**Poisson's ratio, transverse speed of sound, shear modulus and volume per atom, crystals of two elements**

For 18 crystals of two elements, Poisson's ratio, transverse speed of sound, shear modulus and volume per atom as calculated with r2SCAN using the unnamed code.

| crystal | Poisson's ratio | transverse speed of sound (km/s) | shear modulus (GPa) | volume per atom (Å³) |
|---|---|---|---|---|
| NaIn2 (P6_3/mmc) | 0.2809 | 1.8 | 16 | 26.40 |
| ZnTe (P6_222) | 0.2648 | 2.2 | 30 | 25.91 |
| CaPd (CsCl type) | 0.3408 | 2.0 | 22 | 21.51 |
| Nb4W5 (P-3m1) | 0.3349 | 2.5 | 92 | 16.71 |
| AlAg (P-3m1) | 0.3646 | 2.1 | 30 | 16.54 |
| AuPt (P4/mmm) | 0.4246 | 1.3 | 33 | 16.32 |
| TaPd (R-3m) | 0.3580 | 2.1 | 64 | 16.32 |
| Nb3Ni (Pm-3n) | 0.3078 | 3.1 | 84 | 16.29 |
| AgPt (P4/mmm) | 0.3812 | 1.7 | 45 | 16.19 |
| Ti3W5 (R32) | 0.4081 | 1.8 | 45 | 16.16 |
| TaPt5 (C2/m) | 0.3397 | 2.2 | 98 | 15.52 |
| PtSi (Pnma) | 0.3217 | 2.5 | 76 | 15.08 |
| NbSi2 (P6_222) | 0.1761 | 5.2 | 152 | 14.56 |
| V2Mo (cubic Laves) | 0.3398 | 3.2 | 81 | 14.15 |
| NbO2 (I4_1/amd) | 0.2838 | 4.2 | 101 | 11.82 |
| GaCo (CsCl type) | 0.3192 | 3.0 | 83 | 11.50 |
| SiC (P-6m2) | 0.1718 | 7.5 | 172 | 10.94 |
| VO2 (rutile) | 0.2848 | 5.1 | 123 | 9.72 |

The largest volume per atom belongs to NaIn2 at 26.40 Å³, the smallest volume per atom to VO2 at 9.72 Å³. Shear modulus tends to fall as volume per atom rises in this table. An exception is Nb4W5: its volume per atom is larger than that of Ti3W5 (16.71 Å³ against 16.16 Å³), yet its shear modulus is higher (92 GPa against 45 GPa). Nb3Ni and PtSi are a further exception: Nb3Ni has the larger volume per atom (16.29 Å³ against 15.08 Å³), yet its shear modulus is higher (84 GPa against 76 GPa).